The following 11 crystals that contain oxygen are listed with their density, formation energy and band gap, as calculated in SIESTA with optB88-vdW.

| crystal | structure | density (g/cm³) | formation energy (eV/atom) | band gap (eV) |
|---|---|---|---|---|
| LiAlO2 | P4_12_12 | 2.53 | −2.9915 | 4.62 |
| CaCu2O3 | Pmmn | 4.83 | −1.6231 | 0.00 |
| YScO3 | C2/m | 4.83 | −3.8923 | 3.78 |
| ZrNbGe2O6 | Pmm2 | 5.06 | −2.3395 | 0.00 |
| Sr2NbGaO6 | Fm-3m | 5.69 | −3.0535 | 3.24 |
| Zn2CdSnO4 | Pm | 6.35 | −1.5101 | 1.15 |
| TaAlN2O | Fmmm | 6.88 | −1.3031 | 0.00 |
| ScAuO2 | P6_3/mmc | 8.11 | −2.5336 | 1.71 |
| IrO2 | fluorite | 12.29 | −0.8016 | 0.00 |
| IrMoO5 | Pmma | 7.46 | −1.5788 | 0.00 |
| LaY2ScO6 | Cm | 5.47 | −3.8355 | 3.71 |

As a tendency, formation energy is lower in crystals whose band gap is larger. Zn2CdSnO4 and ZrNbGe2O6 depart from this. The band gap of Zn2CdSnO4 is larger (1.15 eV against 0.00 eV), but its formation energy is higher (−1.5101 eV/atom against −2.3395 eV/atom). The highest formation energy belongs to IrO2, at −0.8016 eV/atom. The lowest belongs to YScO3, at −3.8923 eV/atom. Mean formation energy: −3.4205 eV/atom for the 3 crystals that contain scandium, −1.9002 eV/atom for the rest.